# Computed values of band gap and lattice parameter a for crystals with the half-Heusler structure

GPAW 26.7.0 calculations with r2SCAN provided the band gap and lattice parameter a of the 13 crystals with the half-Heusler structure in the table.

\begin{tabular}{lrr}
\hline
crystal & band gap (eV) & a (Å) \\
\hline
ScNiBi & 0.268 & 6.210 \\
LiCdAs & 0.410 & 6.279 \\
ScCuSn & 0.000 & 6.201 \\
ScPtSb & 0.726 & 6.356 \\
VIrSi & 0.485 & 5.719 \\
LiMgAs & 1.766 & 6.175 \\
TiPtSn & 0.974 & 6.189 \\
InAuBi & 0.000 & 6.839 \\
HfPtGe & 1.256 & 6.136 \\
NbCoSn & 1.169 & 5.930 \\
TiOsTe & 0.935 & 6.123 \\
InAgSn & 0.000 & 6.787 \\
LiMgSb & 0.000 & 6.338 \\
\hline
\end{tabular}

Crystals with a larger band gap generally have a smaller lattice parameter a. Contrary to this tendency, the lattice parameter a of ScPtSb (6.356 Å) is larger than that of ScCuSn (6.201 Å), even though the band gap of ScPtSb (0.726 eV) is larger than that of ScCuSn (0.000 eV). The tendency is also not followed by LiMgAs relative to VIrSi: with a larger band gap (1.766 eV as opposed to 0.485 eV), LiMgAs has a larger lattice parameter a (6.175 Å as opposed to 5.719 Å). The largest and smallest values of the lattice parameter a are those of InAuBi (6.839 Å) and VIrSi (5.719 Å).